## Calculated refractive index at 589 nm and extinction coefficient at 589 nm for crystals of four elements

We calculate the refractive index at 589 nm and extinction coefficient at 589 nm of 7 crystals of four elements with PBEsol, running Elk, and collect the results in this table. The crystal structures come from an earlier relaxation with r2SCAN. Unlike the other columns, the mean atomic mass follows from the formula rather than from the calculations.

```
crystal	structure	refractive index at 589 nm	mean atomic mass (u)	extinction coefficient at 589 nm
La2AlInO6	R-3	2.30	52	0.00
La2ScAlO6	R-3	2.34	45	0.00
Cu2HgGeS4	I-42m	3.05	66	1.02
Ca6SiSnO2	P4/mmm	3.71	42	1.79
Zr2HfTiN2	Amm2	3.22	73	2.71
Zr2TiTaN2	Amm2	3.36	73	2.90
Lu2YAlN	P4/mmm	3.98	96	3.54
```

As a rule, though not without exceptions, the extinction coefficient at 589 nm is higher where the refractive index at 589 nm is higher. Compare Ca6SiSnO2 with Zr2HfTiN2: Ca6SiSnO2 has a higher refractive index at 589 nm (3.71 against 3.22), and still its extinction coefficient at 589 nm is lower (1.79 against 2.71). The mean extinction coefficient at 589 nm is 3.05 among the 3 crystals that contain nitrogen and 0.70 among the others. These calculations do not show whether all of these crystals can be made, and some exist only on paper.